Reading a table of crystals of four elements: minimum direct gaps

The minimum direct gaps of 12 crystals of four elements appear in the table that follows. They come from calculations with PBEsol, carried out in Quantum ESPRESSO. The mean atomic mass is not a result of the calculations. It follows directly from the chemical formula.

```
crystal             mean atomic mass (u)  minimum direct gap (eV)
MgCd3Te2Se2 (P3m1)                 96.83                     0.33
Mg4SbNCl2 (I-4m2)                  37.99                     0.66
Sr2GaSbO6 (P4/mbm)                 46.27                     0.86
GaCu2BSe4 (I-4)                    65.44                     0.91
Si8GeSnC10 (Pm)                    26.81                     1.01
Cs4TaGaCl12 (R-3m)                 67.10                     1.23
AlGaBi2O6 (P-6m2)                  61.07                     1.61
Cd2SiGeN4 (P2_1)                   47.70                     1.70
HfSiSn2O8 (Cmm2)                   47.67                     1.98
Y2WSiO8 (I-4)                      43.14                     3.05
SrHf2PbO6 (P4/mmm)                 74.78                     3.53
Sr2YTaO6 (I4/m)                    54.11                     3.94
```

Of all the crystals listed, Sr2YTaO6 has the largest minimum direct gap (3.94 eV) and MgCd3Te2Se2 the smallest (0.33 eV). Setting the mean atomic mass against the minimum direct gap, we find no consistent pattern in these crystals.